### Results for point defects in crystals that contain rhodium: defect formation energy and outward shift of the neighbours

The defect formation energy and outward shift of the neighbours of 9 point defects in crystals that contain rhodium were computed with SevenNet, using SevenNet-0, and are shown in the following table.

| crystal | crystal structure | defect | defect formation energy (eV) | mean outward shift of neighbours (Å) |
|---|---|---|---|---|
| ZnCdRh4O8 | F-43m | Rh vacancy, cell of 27 atoms | 1.470 | 0.23 |
| ThGaRh | P-62m | Th-on-Rh antisite (next to 6 Ga and 3 Th), cell of 27 atoms | 3.127 | 0.16 |
| RhIrO4 | Cmmm | O vacancy (next to 2 Ir and 1 Rh), cell of 23 atoms | 2.662 | 0.12 |
| Y2ZnRh | P4/mmm | Rh vacancy, cell of 31 atoms | 2.003 | 0.03 |
| Al3NiRh2 | P-3m1 | Al vacancy (8-fold site), cell of 35 atoms | 2.092 | 0.02 |
| CoRh | R-3m | Co vacancy, cell of 31 atoms | 1.145 | 0.01 |
| RhRu3 | P-6m2 | Ru-on-Rh antisite, cell of 36 atoms | -0.200 | -0.01 |
| Rh2O3 | R-3c | O vacancy, cell of 39 atoms | 1.737 | -0.03 |
| Rh2Bi | antifluorite | Rh vacancy, cell of 23 atoms | -0.243 | -0.18 |

No crystal in the table exceeds the defect formation energy of the Th-on-Rh antisite in ThGaRh, which is 3.127 eV, and none falls below that of the Rh vacancy in Rh2Bi, which is -0.243 eV. There is a tendency for the defect formation energy to be higher when the outward shift of the neighbours is larger. One exception is the Rh vacancy in ZnCdRh4O8. Its outward shift of the neighbours is larger than that of the Al vacancy in Al3NiRh2 (0.23 Å against 0.02 Å), and still its defect formation energy, at 1.470 eV, is lower than that of the Al vacancy in Al3NiRh2, at 2.092 eV. For the defects, two conventions apply: they are neutral, and atoms are exchanged with the pure elements.